Outward shift of the neighbours and maximum shift of a host atom of germanium vacancies in crystals that contain germanium

The table lists outward shift of the neighbours and maximum shift of a host atom for 12 germanium vacancies in crystals that contain germanium, all calculated with PBE in GPAW.

```
crystal  crystal structure                                                                              defect  mean outward shift of neighbours (Å)  max. shift of a host atom (Å)
SiGe2               Pmn2_1                                         Ge vacancy (next to 4 Si), cell of 23 atoms                                -0.626                           2.22
MgGeP2               I-42d                                                        Ge vacancy, cell of 31 atoms                                -0.697                           1.70
GePb3C2               P3m1                                                        Ge vacancy, cell of 23 atoms                                -0.345                           0.71
Si3Ge2C               P3m1                                          Ge vacancy (site 1 of 4), cell of 35 atoms                                -0.511                           0.54
SiGe3               P6_3mc                                Ge vacancy (next to 1 Ge and 3 Si), cell of 31 atoms                                -0.144                           0.53
Si2GeSn               Pmm2               Ge vacancy, −2.4% biaxial strain in the (001) plane, cell of 31 atoms                                -0.331                           0.49
SiGe4                 R-3m                                          Ge vacancy (site 2 of 4), cell of 29 atoms                                -0.397                           0.48
Ge                P6_3/mmc  Ge vacancy (site 2 of 2), −3% biaxial strain in the (0001) plane, cell of 31 atoms                                -0.436                           0.46
SiGe9                  R3m                                          Ge vacancy (site 4 of 9), cell of 29 atoms                                -0.310                           0.34
Si5Ge7                  Cm                                          Ge vacancy (site 7 of 7), cell of 23 atoms                                -0.164                           0.31
RuGeS               Pmn2_1                                                        Ge vacancy, cell of 23 atoms                                 0.073                           0.12
Ge3N4                I-43d                                                        Ge vacancy, cell of 27 atoms                                 0.013                           0.10
```

Crystals with a larger maximum shift of a host atom mostly have a smaller outward shift of the neighbours, though not without exceptions. The Ge vacancy in SiGe3 runs against this: its maximum shift of a host atom is larger than that of the Ge vacancy in Ge (0.53 Å against 0.46 Å), yet its outward shift of the neighbours, -0.144 Å, is larger than the -0.436 Å of the Ge vacancy in Ge. The maximum shift of a host atom is largest for the Ge vacancy in SiGe2 (2.22 Å) and smallest for the Ge vacancy in Ge3N4 (0.10 Å).